The table below lists the density, band gap and volume per atom of 7 crystals of four elements, all calculated with LDA in GPAW.

```
crystal      structure  density (g/cm³)  band gap (eV)  volume per atom (Å³)
MgZnSi2O6           R3              4.6          4.848                   8.7
ZnSiAsP     I2_12_12_1              4.3          0.956                  19.5
ZnCd2Te2S        I-4m2              5.8          0.577                  27.5
Ba2CaBiN        P4/mmm              6.1          0.000                  29.0
Ni2PdPtSi4          Pm              8.4          0.000                  13.1
La2ScFeO6       P4/mmm              6.8          0.000                  11.6
TiRuWC          P6_3mc             11.8          0.000                  12.2
```

- Among the entries, TiRuWC has the highest density at 11.8 g/cm³, while ZnSiAsP has the lowest, at 4.3 g/cm³.
- The density and the band gap tend to move in opposite directions: where the density is higher, the band gap is mostly smaller.
- The tendency does not hold for every pair. MgZnSi2O6 has the higher density (4.6 g/cm³ against 4.3 g/cm³ for ZnSiAsP), yet its band gap of 4.848 eV is larger than that of ZnSiAsP, at 0.956 eV.
- Among the 3 crystals that contain zinc, the density averages 4.9 g/cm³, whereas the others give a mean of 8.3 g/cm³.